Computed maximum atomic spin moment and density of states near the Fermi level for point defects in crystals that contain iron

We calculated the maximum atomic spin moment and density of states near the Fermi level of 20 point defects in crystals that contain iron with PBEsol, using the unnamed plane-wave code, and collected the results in the table below.

\begin{tabular}{lrrrr}
\hline
crystal & crystal structure & defect & max. spin moment of an atom (μB) & DOS within 0.4 eV of the Fermi level (states/eV per atom) \\
\hline
Ba2MnFeO6 & P4/mmm & 4.17\% F & 2.8 & 0.32 \\
FeGe2 & I4/mcm & Ni-doped, cell of 24 atoms & 1.3 & 0.54 \\
FeRuBi2O6 & R3 & Pb-doped, cell of 40 atoms & 3.4 & 0.58 \\
Fe2CoGe & F-43m & Ni-doped, cell of 32 atoms & 2.7 & 0.66 \\
FeCo & CsCl type & B interstitial, cell of 33 atoms & 2.7 & 0.74 \\
Fe2O3 & R-3c & 4.17\% F & 0.9 & 0.75 \\
Fe6Ge2B & P-62m & Fe-on-Ge antisite, cell of 27 atoms & 2.4 & 0.77 \\
GaFe3 & P6\_3/mmc & far pair of Ni dopants, cell of 24 atoms & 2.3 & 0.80 \\
GaFe6Bi & P-6m2 & Cu-doped, cell of 24 atoms & 2.3 & 0.80 \\
FeNi3 & Cu3Au type & 25\% Ti & 2.9 & 0.81 \\
Fe9CoPt2 & P2/m & Pt vacancy, cell of 23 atoms & 2.8 & 0.82 \\
MnFe2Ni5Pd4 & Pmm2 & 10\% Co & 3.4 & 0.84 \\
Fe3Ni8Pt & Pmmm & 6.25\% Co & 2.9 & 0.85 \\
HfFe2 & cubic Laves & 25\% Zr & 1.7 & 0.90 \\
Fe4Ni7Pt5 & P-4m2 & 10\% Ag & 3.1 & 0.91 \\
Fe2CoNiB2 & Fmm2 & C interstitial, cell of 37 atoms & 1.7 & 0.95 \\
FeNiPt2 & P4/mmm & 12.5\% Co & 3.2 & 0.99 \\
Fe3Ag & Cu3Au type & Ag vacancy, cell of 31 atoms & 2.6 & 1.05 \\
Fe3Ni4 & R-3m & 16.7\% Ga & 2.5 & 1.05 \\
FeCoNi6 & P4/mmm & Ni vacancy (next to 2 Co, 2 Fe and 8 Ni), cell of 31 atoms & 2.8 & 1.15 \\
\hline
\end{tabular}

There is no obvious link between the density of states near the Fermi level and the maximum atomic spin moment here. The B interstitial in FeCo and Fe2O3 with 4.17% F have nearly the same density of states near the Fermi level (0.74 states/eV per atom and 0.75 states/eV per atom) but clearly different maximum atomic spin moment (2.7 μB and 0.9 μB). The range of density of states near the Fermi level runs from 0.32 states/eV per atom for Ba2MnFeO6 with 4.17% F up to 1.15 states/eV per atom for the Ni vacancy in FeCoNi6. In the table, 3 crystals contain oxygen. Their mean density of states near the Fermi level is 0.55 states/eV per atom, compared with 0.86 states/eV per atom for the rest.